For 10 films that contain indium, the mean nearest-neighbour distance, ionisation energy and electron affinity were calculated with PBE in VASP 6.6.1. The results are listed in the table below.

```
crystal             crystal structure    film  mean nearest-neighbour distance (Å)  ionisation energy (eV)  electron affinity (eV)
Al2GaIn2As5(11-20)                R3m   4.2 Å                                2.486                    5.35                     3.6
In2AsP(11-20)                     R3m   4.3 Å                                2.549                    5.25                     3.6
CuInS2(110)                     I-42d   5.9 Å                                2.305                    5.23                     4.3
AlGaInAs3(010)                   Imm2   4.2 Å                                2.466                    5.21                     3.9
Ga2In3As5(010)                     Cm   4.2 Å                                2.501                    5.15                     3.7
AlIn2Sb2As(11-20)                P3m1   6.7 Å                                2.686                    4.80                     4.5
AlInCu2O4(010)                   C2/m   6.2 Å                                1.877                    4.78                     4.4
AlIn2Cu3O6(010)                  C2/m  14.4 Å                                1.915                    4.17                     3.9
Sc3In2N5(010)                    Immm   6.9 Å                                2.245                    4.00                     2.8
Sc3InN4(010)                   P2_1/m   8.1 Å                                2.140                    3.77                     3.0
```

The table shows no clear relation between electron affinity and ionisation energy. Averaged over the 3 crystals that contain copper, the electron affinity is 4.2 eV, compared with 3.6 eV for the rest.